This table covers 13 point defects in crystals that contain bismuth. Listed are outward shift of the neighbours and maximum shift of a host atom, calculated at the PBE level with VASP 6.6.1.

| crystal | crystal structure | defect | mean outward shift of neighbours (Å) | max. shift of a host atom (Å) |
|---|---|---|---|---|
| LuScBiSb | R3m | Bi vacancy, cell of 27 atoms | 0.006 | 0.04 |
| BiSbTe3 | – | Bi-on-Te antisite (next to 3 Bi and 3 Sb), sheet, cell of 20 atoms | -0.018 | 0.09 |
| Au2Bi | cubic Laves | Bi-on-Au antisite, cell of 24 atoms | 0.079 | 0.14 |
| BiSbSe3 | – | Se vacancy (next to 2 Bi and 1 Sb), sheet, cell of 19 atoms | -0.070 | 0.16 |
| Bi2Sb2Te3Se3 | – | Te-on-Se antisite (next to 3 Bi and 3 Sb), sheet, cell of 20 atoms | 0.083 | 0.16 |
| K2AgBi | Cmcm | Ag-on-Bi antisite, cell of 32 atoms | -0.085 | 0.17 |
| LaLuPt2Bi2 | R3m | Bi vacancy (10-fold site), cell of 23 atoms | 0.008 | 0.18 |
| Bi13O20 | I23 | O vacancy (3-fold site), cell of 32 atoms | 0.242 | 0.27 |
| ScFeBi2O6 | R3 | Bi vacancy (site 2 of 2), cell of 29 atoms | 0.204 | 0.29 |
| Bi2Sb2Te2SeS3 | – | Te vacancy (next to 2 Bi and 4 Sb), sheet, cell of 19 atoms | -0.121 | 0.32 |
| Pt3Bi2S2 | I2_13 | Bi vacancy, cell of 27 atoms | 0.383 | 0.39 |
| RuBiO3 | R3c | O vacancy, cell of 29 atoms | -0.118 | 0.43 |
| LaBiI6 | – | Bi vacancy, sheet, cell of 31 atoms | -0.325 | 0.50 |

Across these crystals, outward shift of the neighbours and maximum shift of a host atom vary without a clear connection.